# The lattice parameter a, band gap and density of states near the Fermi level of crystals of space group Fm-3m that contain chlorine

For 7 crystals of space group Fm-3m that contain chlorine, the lattice parameter a, band gap and density of states near the Fermi level come from calculations with PBEsol in VASP. The table collects them.

| crystal | a (Å) | band gap (eV) | DOS within 0.2 eV of the Fermi level (states/eV per atom) |
|---|---|---|---|
| Cs2MoCl6 | 10.184 | 0.00 | 0.7 |
| DyTl2CuCl6 | 10.084 | 0.00 | 0.8 |
| Rb2MoCl6 | 9.890 | 0.00 | 0.6 |
| K2TaCl6 | 9.784 | 0.00 | 0.8 |
| ZrTaCl6 | 9.743 | 0.00 | 0.5 |
| K2MoCl6 | 9.725 | 0.00 | 0.6 |
| Li3WCl6 | 9.574 | 0.00 | 0.9 |

The data give no clear trend between the density of states near the Fermi level and the lattice parameter a. Consider the series K2MoCl6 9.725 Å, Rb2MoCl6 9.890 Å, Cs2MoCl6 10.184 Å. One element moves down its group, and the lattice parameter a goes up each time. At the top of the range in lattice parameter a is Cs2MoCl6, with 10.184 Å. At the bottom is Li3WCl6, with 9.574 Å.